## Calculated band gap and mean nearest-neighbour distance of crystals that contain sulfur

Using the unnamed code with PBE+D3(BJ), band gap and mean nearest-neighbour distance were computed for 10 crystals that contain sulfur, and these values make up the table below.

| crystal | structure | band gap (eV) | mean nearest-neighbour distance (Å) |
|---|---|---|---|
| GaS | R-3m | 1.49 | 2.344 |
| Mo2Se3S | P-6m2 | 0.38 | 2.486 |
| Ti4Se7S | Pm | 0.00 | 2.517 |
| TiWTe2S2 | P3m1 | 0.00 | 2.526 |
| TaSeS | P3m1 | 0.00 | 2.510 |
| Mo3Se2S4 | Cm | 0.73 | 2.427 |
| Ga8Se5S3 | Pm | 1.10 | 2.401 |
| W3MoS8 | Pmm2 | 0.81 | 2.405 |
| TiNbW2Se4S4 | P-6m2 | 0.00 | 2.490 |
| Ta4MoS10 | Cm | 0.00 | 2.444 |

Next, set band gap against mean nearest-neighbour distance. On the whole, the crystals with a larger band gap are those with a smaller mean nearest-neighbour distance. Against the tendency, Mo2Se3S combines a larger band gap than Ta4MoS10 (0.38 eV against 0.00 eV) with a mean nearest-neighbour distance that is larger (2.486 Å against 2.444 Å). If only the 3 crystals that contain titanium are taken, the mean band gap is 0.00 eV. Without them it is 0.64 eV.